### Calculated mean nearest-neighbour distance and density of elemental crystals

This memo collects calculated mean nearest-neighbour distance and density for 17 elemental crystals. The calculations were run with PET-OMat-S in UPET 0.3.1.

```
crystal  structure  mean nearest-neighbour distance (Å)  density (g/cm³)
K             R-3m                                4.700              0.9
Pb             hcp                                3.563             10.6
Dy            R-3m                                3.520              8.6
In        I4_1/amd                                3.117              6.7
Te            Pmma                                3.047              6.2
Li            Cmcm                                3.040              0.6
Hf            Ibam                                3.020             13.1
Ag            C2/m                                2.932             10.0
Ti             hcp                                2.879              4.6
Ga           I-43d                                2.860              6.1
W              hcp                                2.774             18.4
Tc             hcp                                2.712             11.3
W             Cccm                                2.711             18.4
Mo            Cccm                                2.656              9.9
Mo          P6/mmm                                2.573              9.9
Fe          I4/mmm                                2.468              8.2
Be             bcc                                2.166              1.9
```

The mean nearest-neighbour distance does not follow the density in any clear way across this set.